Below are lattice parameter a and formation energy for 9 crystals of space group P6_3/mcm that contain antimony. All values come from PBE+U calculations run in VASP.

| crystal | a (Å) | formation energy (eV/atom) |
|---|---|---|
| Gd3CrSb5 | 9.24 | -0.66 |
| Eu3ZrBi3Sb2 | 9.85 | -0.68 |
| Gd3NbSb5 | 9.32 | -0.76 |
| Eu5MgSb3 | 9.79 | -0.82 |
| Gd3TiSb5 | 9.30 | -0.85 |
| Eu5CuSb3 | 9.57 | -0.85 |
| Nd2Gd3Sb3 | 9.19 | -0.93 |
| Sm2Eu3Sb3 | 9.38 | -0.94 |
| Nd2Eu3Sb3 | 9.44 | -0.96 |

Eu3ZrBi3Sb2 has the largest lattice parameter a in the table (9.85 Å), and Nd2Gd3Sb3 has the smallest lattice parameter a (9.19 Å). Formation energy and lattice parameter a do not appear to be linked in any clear way here.